For 12 crystals that contain yttrium, the band gaps given here were computed at the PBE level using CP2K. Structural relaxation was carried out beforehand with PBEsol, and the resulting structures were used without further change. The mean atomic mass given in the table is derived from the composition alone.

```
crystal   structure  mean atomic mass (u)  band gap (eV)
LaYV2O8       I-4m2                 38.14            3.0
RbYS2          R-3m                 59.62            2.3
YScN2          P3m1                 40.47            1.3
YGa5N6         P2/m                 43.46            0.0
Y2Sc5N7        C2/m                 35.76            0.0
YSc2InN4       P2/m                 43.71            0.8
YAgSeO          R3m                 72.94            0.2
La4LuYO9         Cm                 64.23            4.0
YIn5N6         P2/m                 62.25            0.0
Y2AlGaN4       P3m1                 41.32            1.5
YTaO4          P2/c                 55.64            4.1
YZnPt          I4mm                116.46            0.0
```

Splitting the table by whether the crystals contain oxygen gives mean band gaps of 2.8 eV for those 4 and 0.7 eV for the rest. No clear relation between the band gap and the mean atomic mass is apparent in this table.